Calculated with rev-vdW-DF2 in CP2K 2026.2: transverse speed of sound and minimum direct gap of 7 crystals that contain barium.

| crystal | transverse speed of sound (km/s) | minimum direct gap (eV) |
|---|---|---|
| BaTe (rock salt) | 1.872 | 1.88 |
| K3BaSe2Cl (P4/mmm) | 2.042 | 0.65 |
| BaSe3 (P4/mbm) | 2.196 | 0.96 |
| K3BaSe2I (P4/mmm) | 1.837 | 0.59 |
| BaAl2Te4 (I422) | 1.876 | 1.71 |
| K3BaSe2Br (P4/mmm) | 1.939 | 0.60 |
| BaMg2Sb2 (P-3m1) | 2.368 | 1.25 |

Sorting by transverse speed of sound does not bring out any clear order in minimum direct gap. Of all entries, BaMg2Sb2 shows the highest transverse speed of sound (2.368 km/s) and K3BaSe2I the lowest (1.837 km/s). K3BaSe2Cl 2.042 km/s, K3BaSe2Br 1.939 km/s, K3BaSe2I 1.837 km/s. Down the group, the transverse speed of sound falls at each step.